**Gap between filled and empty levels and maximum atomic spin moment of point defects in crystals that contain oxygen**

The table holds the gap between filled and empty levels and maximum atomic spin moment of 11 point defects in crystals that contain oxygen. All values are my own calculations with PBEsol, run in SIESTA. The crystal structures were relaxed beforehand with HSE06, not with the method used here.

| crystal | crystal structure | defect | gap between filled and empty levels (eV) | max. spin moment of an atom (μB) |
|---|---|---|---|---|
| LiNbO3 | R3c | Se-doped, cell of 40 atoms | 0.0 | 0.21 |
| Ca2PtO4 | Pbam | F-doped, cell of 28 atoms | 0.2 | 0.54 |
| BaLa2PdO5 | P4/mbm | Cl-doped, cell of 36 atoms | 0.6 | 0.57 |
| Na3InP2O8 | C2/m | Si-doped, cell of 56 atoms | 0.3 | 0.60 |
| MgMoO4 | C2/m | P-doped, cell of 48 atoms | 0.4 | 0.61 |
| La2MgHfO6 | P2_1/c | 8.33% N | 0.3 | 0.65 |
| Ba2LaTaO6 | R-3 | N-doped, cell of 30 atoms | 0.3 | 0.79 |
| Y2O3 | Ia-3 | far pair of Au dopants, cell of 40 atoms | 0.1 | 0.79 |
| Ta2O5 | Pmmn | 12.5% Cr | 0.8 | 0.98 |
| ZrO2 | P4_2/nmc | Mo-doped, cell of 24 atoms | 1.2 | 1.54 |
| Ba2LaRuO6 | R-3 | Se-doped, cell of 30 atoms | 0.0 | 1.85 |

I see no clear relation between the maximum atomic spin moment and the gap between filled and empty levels in this table.